Fermi velocity and mean nearest-neighbour distance of crystals that contain tantalum

I ran PBEsol calculations in ABINIT on 19 crystals that contain tantalum to get their Fermi velocity and mean nearest-neighbour distance. The table gives the results.

```json
[
  {"crystal": "TaC", "structure": "P6_3/mmc", "mean Fermi velocity (×10⁵ m/s)": 6.40, "mean nearest-neighbour distance (Å)": 2.13},
  {"crystal": "Ta3W", "structure": "Fm-3m", "mean Fermi velocity (×10⁵ m/s)": 6.39, "mean nearest-neighbour distance (Å)": 2.81},
  {"crystal": "TiTaRu2", "structure": "Heusler", "mean Fermi velocity (×10⁵ m/s)": 3.31, "mean nearest-neighbour distance (Å)": 2.68},
  {"crystal": "TaN", "structure": "wurtzite", "mean Fermi velocity (×10⁵ m/s)": 3.27, "mean nearest-neighbour distance (Å)": 1.96},
  {"crystal": "HfTaC2", "structure": "R-3m", "mean Fermi velocity (×10⁵ m/s)": 7.49, "mean nearest-neighbour distance (Å)": 2.25},
  {"crystal": "TaNbW2", "structure": "F-43m", "mean Fermi velocity (×10⁵ m/s)": 7.16, "mean nearest-neighbour distance (Å)": 2.78},
  {"crystal": "TaGe", "structure": "zinc blende", "mean Fermi velocity (×10⁵ m/s)": 3.83, "mean nearest-neighbour distance (Å)": 2.50},
  {"crystal": "TaNbRuW", "structure": "F-43m", "mean Fermi velocity (×10⁵ m/s)": 3.33, "mean nearest-neighbour distance (Å)": 2.74},
  {"crystal": "TiTaCN", "structure": "P4/mmm", "mean Fermi velocity (×10⁵ m/s)": 7.72, "mean nearest-neighbour distance (Å)": 2.16},
  {"crystal": "Ta3Ni", "structure": "Cu3Au type", "mean Fermi velocity (×10⁵ m/s)": 3.65, "mean nearest-neighbour distance (Å)": 2.83},
  {"crystal": "TaNbC2", "structure": "R-3m", "mean Fermi velocity (×10⁵ m/s)": 7.56, "mean nearest-neighbour distance (Å)": 2.22},
  {"crystal": "TaVW2", "structure": "Pmmm", "mean Fermi velocity (×10⁵ m/s)": 5.08, "mean nearest-neighbour distance (Å)": 2.72},
  {"crystal": "TaNbW2", "structure": "Heusler", "mean Fermi velocity (×10⁵ m/s)": 7.06, "mean nearest-neighbour distance (Å)": 2.78},
  {"crystal": "TaWC2", "structure": "P3m1", "mean Fermi velocity (×10⁵ m/s)": 3.71, "mean nearest-neighbour distance (Å)": 2.02},
  {"crystal": "TaNbMo2", "structure": "C2/m", "mean Fermi velocity (×10⁵ m/s)": 6.65, "mean nearest-neighbour distance (Å)": 2.74},
  {"crystal": "TaC", "structure": "rock salt", "mean Fermi velocity (×10⁵ m/s)": 9.64, "mean nearest-neighbour distance (Å)": 2.22},
  {"crystal": "TaIr3", "structure": "Cu3Au type", "mean Fermi velocity (×10⁵ m/s)": 6.01, "mean nearest-neighbour distance (Å)": 2.75},
  {"crystal": "Ta3Nb", "structure": "Fm-3m", "mean Fermi velocity (×10⁵ m/s)": 5.65, "mean nearest-neighbour distance (Å)": 2.84},
  {"crystal": "HfTaN2", "structure": "P-6m2", "mean Fermi velocity (×10⁵ m/s)": 5.00, "mean nearest-neighbour distance (Å)": 2.21}
]
```

The mean nearest-neighbour distance and the Fermi velocity appear unrelated here.